Mean nearest-neighbour distance and minimum direct gap across crystals that contain oxygen

The table below lists mean nearest-neighbour distance and minimum direct gap for 9 crystals that contain oxygen, all calculated with r2SCAN in the unnamed plane-wave code.

```
crystal,mean nearest-neighbour distance (Å),minimum direct gap (eV)
SrBiClO2 (Cmcm),2.464,4.0
CaCd3O4 (Pm-3m),2.362,1.5
ZrAl2PbO6 (P4/mmm),1.986,3.1
CaTiO3 (R3c),1.970,3.3
ZnCr2O4 (I4_1/amd),1.970,2.4
TaVO4 (Cmc2_1),1.932,1.7
Zn4SiGeSn2O12 (R3),1.898,2.5
MgSeO4 (Cmcm),1.703,4.2
MoSe3O12 (P4),1.699,0.4
```

Of all crystals in the table, MgSeO4 has the largest minimum direct gap (4.2 eV) and MoSe3O12 the smallest minimum direct gap (0.4 eV). In this table, mean nearest-neighbour distance and minimum direct gap don't show any clear relation. For MgSeO4 and MoSe3O12 the mean nearest-neighbour distance is close, 1.703 Å against 1.699 Å. The minimum direct gap is not: 4.2 eV against 0.4 eV.